Computed maximum atomic spin moment and degree of spin polarisation near the Fermi level for crystals that contain ruthenium

The following table holds maximum atomic spin moment and degree of spin polarisation near the Fermi level of 13 crystals that contain ruthenium, as computed with rSCAN in VASP. The structures come from an earlier relaxation with PBE, a different method from the one used here. Unlike the other columns, the mean atomic mass is read off the formula rather than computed.

| crystal | mean atomic mass (u) | max. spin moment of an atom (μB) | degree of spin polarisation (%) |
|---|---|---|---|
| CoRhRu2 (P-6m2) | 91 | 1.73 | 2.19 |
| CoRu2Mo (P-6m2) | 89 | 1.85 | 13.39 |
| CoNiRu2 (P-6m2) | 80 | 1.65 | 20.68 |
| SrCaRu2O6 (P4/mmm) | 43 | 1.49 | 65.30 |
| CaRuO3 (cubic perovskite) | 38 | 1.47 | 67.04 |
| NbRuO4 (Cmmm) | 43 | 1.01 | 68.61 |
| SrRuO3 (I4/mcm) | 47 | 1.47 | 79.05 |
| SrRuO3 (Imma) | 47 | 1.43 | 98.63 |
| La2AlRuO6 (R-3) | 50 | 0.74 | 99.81 |
| Sr2NbRuO6 (I4/m) | 47 | 0.82 | 99.88 |
| AlRuBi2O6 (R3) | 64 | 0.75 | 99.93 |
| Ti2AlRuO6 (R3) | 32 | 0.50 | 99.96 |
| Sc2AlRuO6 (R3) | 31 | 0.77 | 99.96 |

The maximum atomic spin moment is largest for CoRu2Mo (1.85 μB) and smallest for Ti2AlRuO6 (0.50 μB). The table shows the maximum atomic spin moment mostly running against the degree of spin polarisation near the Fermi level: higher degree of spin polarisation near the Fermi level, smaller maximum atomic spin moment.

Sc2AlRuO6 and La2AlRuO6 do not fit the tendency. With the higher degree of spin polarisation near the Fermi level (99.96 % against 99.81 %), Sc2AlRuO6 still has the larger maximum atomic spin moment (0.77 μB against 0.74 μB). Mean maximum atomic spin moment: 0.69 μB for the 4 crystals that contain aluminium, 1.44 μB for all others. SrRuO3 (Imma) matches AlRuBi2O6 closely in degree of spin polarisation near the Fermi level (98.63 % against 99.93 %) but not in maximum atomic spin moment, where it has 1.43 μB against 0.75 μB.